Films that contain antimony: calculated mean nearest-neighbour distance and minimum direct gap

The table lists the mean nearest-neighbour distance and minimum direct gap of 13 films that contain antimony. We calculate all values with PBE in VASP.

```
crystal              crystal structure                    film  mean nearest-neighbour distance (Å)  minimum direct gap (eV)
BiSb(11-20)                          –  9 Å, Sb at the surface                                3.003                      0.4
Bi3SbTe5Se(010)                     Cm                   4.3 Å                                2.799                      1.5
In3Sb2As(100)                    I-4m2                   6.9 Å                                2.779                      0.6
InAlSb2(11-20)                     R3m                   4.5 Å                                2.702                      1.4
Al3Ga2InSb6(10-10)                P31m                  13.3 Å                                2.690                      1.0
GaAlSb2(11-20)                     R3m                   8.8 Å                                2.682                      1.0
Li3Sb(0001)                   P6_3/mmc                  12.5 Å                                2.676                      1.5
Al2In3Sb3As2(11-20)                R3m                   6.7 Å                                2.659                      0.5
AlInSbAs(11-20)                    R3m                   6.5 Å                                2.601                      0.3
AlIn2SbP2(010)                    Imm2                   8.6 Å                                2.542                      0.6
Al6Sb2AsP3(100)                     C2                   6.1 Å                                2.422                      0.6
CoSbS(001)                       P2_13                  11.7 Å                                2.319                      0.2
PbSbAsO6(11-20)                   P312                   5.2 Å                                1.885                      2.9
```

In this set, the mean nearest-neighbour distance does not follow the minimum direct gap in any evident way. With 2.9 eV, PbSbAsO6(11-20) reaches the largest minimum direct gap of the set. CoSbS(001) marks the other end with 0.2 eV.